I calculated the surface energy, work function, density of states near the Fermi level and mean nearest-neighbour distance of 12 films with (10-10) faces with PBEsol, running the unnamed code, and set out the values in the table below.

<table>
<tr><th>crystal</th><th>crystal structure</th><th>film</th><th>surface energy (J/m²)</th><th>work function (eV)</th><th>DOS within 0.2 eV of the Fermi level (states/eV per atom)</th><th>mean nearest-neighbour distance (Å)</th></tr>
<tr><td>LiC6(10-10)</td><td>P6/mmm</td><td>7.5 Å</td><td>4.1</td><td>5.577</td><td>0.3</td><td>1.49</td></tr>
<tr><td>ZrVC2(10-10)</td><td>R-3m</td><td>5.4 Å</td><td>3.3</td><td>3.881</td><td>0.5</td><td>1.99</td></tr>
<tr><td>Zr2HfN3(10-10)</td><td>P-3m1</td><td>5.6 Å</td><td>2.8</td><td>3.809</td><td>0.5</td><td>2.07</td></tr>
<tr><td>TiMoN2(10-10)</td><td>P-3m1</td><td>9.8 Å</td><td>2.2</td><td>4.279</td><td>0.4</td><td>2.07</td></tr>
<tr><td>Hf2CO(10-10)</td><td>R-3m</td><td>4.7 Å</td><td>2.6</td><td>3.855</td><td>0.5</td><td>2.12</td></tr>
<tr><td>Pt2Si(10-10)</td><td>P-62m</td><td>22.5 Å</td><td>1.7</td><td>5.217</td><td>0.2</td><td>2.40</td></tr>
<tr><td>Co(10-10)</td><td>hcp</td><td>12.8 Å</td><td>2.7</td><td>4.868</td><td>0.9</td><td>2.42</td></tr>
<tr><td>Al2Ru(10-10)</td><td>CdI2 type</td><td>4.9 Å</td><td>1.7</td><td>4.460</td><td>0.6</td><td>2.45</td></tr>
<tr><td>CoCuSn2(10-10)</td><td>P-3m1</td><td>13.8 Å</td><td>1.2</td><td>4.297</td><td>0.7</td><td>2.51</td></tr>
<tr><td>PtRh(10-10)</td><td>R-3m</td><td>5.5 Å</td><td>2.4</td><td>5.272</td><td>1.8</td><td>2.61</td></tr>
<tr><td>Ru(10-10)</td><td>hcp</td><td>14.0 Å</td><td>3.5</td><td>4.916</td><td>1.2</td><td>2.61</td></tr>
<tr><td>Ti3Nb3Bi2(10-10)</td><td>R32</td><td>4.3 Å</td><td>1.5</td><td>3.876</td><td>1.1</td><td>2.64</td></tr>
</table>

I find that density of states near the Fermi level and mean nearest-neighbour distance tend to rise together: where the density of states near the Fermi level is higher, the mean nearest-neighbour distance is usually larger as well. A counterexample: ZrVC2(10-10) (density of states near the Fermi level 0.5 states/eV per atom, mean nearest-neighbour distance 1.99 Å) and Pt2Si(10-10) (density of states near the Fermi level 0.2 states/eV per atom, mean nearest-neighbour distance 2.40 Å). The density of states near the Fermi level of ZrVC2(10-10) is higher, yet its mean nearest-neighbour distance is smaller. The highest density of states near the Fermi level in the table belongs to PtRh(10-10) and the lowest to Pt2Si(10-10).